### Computed mean nearest-neighbour distance, elastic constant C44 and minimum optical phonon frequency for crystals that contain magnesium

We calculated the mean nearest-neighbour distance, elastic constant C44 and minimum optical phonon frequency of 17 crystals that contain magnesium with PET-OMAD-S, using UPET 0.3.1, and list them in the following table. Mean atomic masses follow directly from the formulas and are not calculation results.

| crystal | mean nearest-neighbour distance (Å) | C44 (GPa) | min. optical phonon at Γ (cm⁻¹) | mean atomic mass (u) |
|---|---|---|---|---|
| LiMgPt6 (P4/mmm) | 2.71 | 111 | 79.8 | 150 |
| Mg2CdHgTe4 (P3m1) | 2.80 | 10 | 18.5 | 109 |
| MgCd2Te3 (P3m1) | 2.80 | 10 | 25.0 | 105 |
| MgNiBi (half-Heusler) | 2.68 | 39 | 157.5 | 97 |
| MgHgSe2 (R3m) | 2.60 | 11 | 27.8 | 96 |
| Mg2Cd4Te3Se3 (P3m1) | 2.67 | 11 | 19.1 | 93 |
| MgZnAgSn (F-43m) | 2.92 | 7 | 78.7 | 79 |
| Mg2Cd6Se5S3 (R3m) | 2.74 | 37 | 29.7 | 76 |
| Mg5Te3Se2 (R3m) | 2.66 | 9 | 22.6 | 66 |
| Mg2AsI (P3m1) | 2.61 | 5 | 44.0 | 63 |
| MgAgP (half-Heusler) | 2.62 | 22 | 167.6 | 54 |
| Mg4TeSeS2 (R3m) | 2.51 | 11 | 30.8 | 46 |
| Mg2GeSnP4 (I-4) | 2.41 | 37 | 85.1 | 45 |
| Mg2CuAsP (P3m1) | 2.52 | 23 | 110.8 | 44 |
| MgZn2S3 (P3m1) | 2.34 | 21 | 59.0 | 42 |
| Mg4SnN4 (P-43m) | 2.09 | 72 | 188.4 | 30 |
| MgS (P6_3mc) | 2.44 | 15 | 57.7 | 28 |

Crystals with a higher elastic constant C44 tend to have a higher minimum optical phonon frequency as well. The trend does not hold for Mg2Cd4Te3Se3 and Mg2AsI, among others: Mg2Cd4Te3Se3 has the higher elastic constant C44 of the two (11 GPa against 5 GPa) but a lower minimum optical phonon frequency (19.1 cm⁻¹ against 44.0 cm⁻¹).

The same kind of exception is seen for MgHgSe2 relative to MgZnAgSn. The elastic constant C44 of MgHgSe2 is higher at 11 GPa versus 7 GPa, yet its minimum optical phonon frequency of 27.8 cm⁻¹ is lower than the 78.7 cm⁻¹ found for MgZnAgSn. LiMgPt6 has the highest elastic constant C44 (111 GPa) and Mg2AsI the lowest elastic constant C44 (5 GPa). Whether each of these crystals can actually be made is not settled by such calculations, and some are known only in theory.